Worked example: change in volume per atom, substitution energy and distance to the site's neighbours of point defects in crystals that contain aluminium

In this exercise we look at 11 point defects in crystals that contain aluminium. For each one, the change in volume per atom, substitution energy and distance to the site's neighbours were calculated with PET-OMat-S, using UPET 0.3.1.

<table>
<tr><th>crystal</th><th>crystal structure</th><th>defect</th><th>change in volume (%)</th><th>substitution energy (eV)</th><th>mean distance to neighbours (Å)</th></tr>
<tr><td>AlCuS2</td><td>I-42d</td><td>Pb-doped, cell of 32 atoms</td><td>3.643</td><td>2.79</td><td>2.70</td></tr>
<tr><td>AlGaO3</td><td>C2/m</td><td>In-doped, cell of 30 atoms</td><td>3.476</td><td>4.45</td><td>2.03</td></tr>
<tr><td>Zn3Al5</td><td>P2/m</td><td>Sn-doped, cell of 32 atoms</td><td>2.827</td><td>0.68</td><td>2.96</td></tr>
<tr><td>MgAl4</td><td>P-1</td><td>Pb-doped, cell of 35 atoms</td><td>1.916</td><td>0.93</td><td>3.06</td></tr>
<tr><td>AlP</td><td>wurtzite</td><td>Se-doped, cell of 36 atoms</td><td>0.334</td><td>0.03</td><td>2.53</td></tr>
<tr><td>Al3CuPt</td><td>P-3m1</td><td>Co-doped, cell of 30 atoms</td><td>0.044</td><td>1.48</td><td>2.70</td></tr>
<tr><td>TiTaNbAl9</td><td>Fmm2</td><td>Ga-doped, cell of 36 atoms</td><td>0.032</td><td>0.05</td><td>2.83</td></tr>
<tr><td>Al3Cu2</td><td>P-3m1</td><td>Zn-doped, +1.6% biaxial strain in the (0001) plane, cell of 45 atoms</td><td>−0.113</td><td>−0.01</td><td>2.75</td></tr>
<tr><td>Al2CS</td><td>R3m</td><td>N-doped, −2% biaxial strain in the (0001) plane, cell of 28 atoms</td><td>−0.565</td><td>−2.18</td><td>1.97</td></tr>
<tr><td>AlIr</td><td>CsCl type</td><td>Co-doped, cell of 32 atoms</td><td>−0.817</td><td>0.66</td><td>2.55</td></tr>
<tr><td>Al2Pt</td><td>antifluorite</td><td>Si-doped, cell of 24 atoms</td><td>−0.833</td><td>0.50</td><td>2.51</td></tr>
</table>

The largest change in volume per atom in the table belongs to Pb-doped AlCuS2 (3.643 %). The smallest belongs to Si-doped Al2Pt (−0.833 %). Now compare substitution energy with change in volume per atom. On the whole, the crystals with a higher substitution energy are also the ones whose change in volume per atom is larger. A departure from this is found for Co-doped AlIr and Se-doped AlP. Although the substitution energy of Co-doped AlIr is higher (0.66 eV versus 0.03 eV), its change in volume per atom is smaller (−0.817 % versus 0.334 %). Likewise, compare Si-doped Al2Pt with Zn-doped Al3Cu2. Although Si-doped Al2Pt has the higher substitution energy of the two (0.50 eV against −0.01 eV), its change in volume per atom is smaller (−0.833 % against −0.113 %). Each defect is neutral, and any atom added or removed is exchanged with its pure element.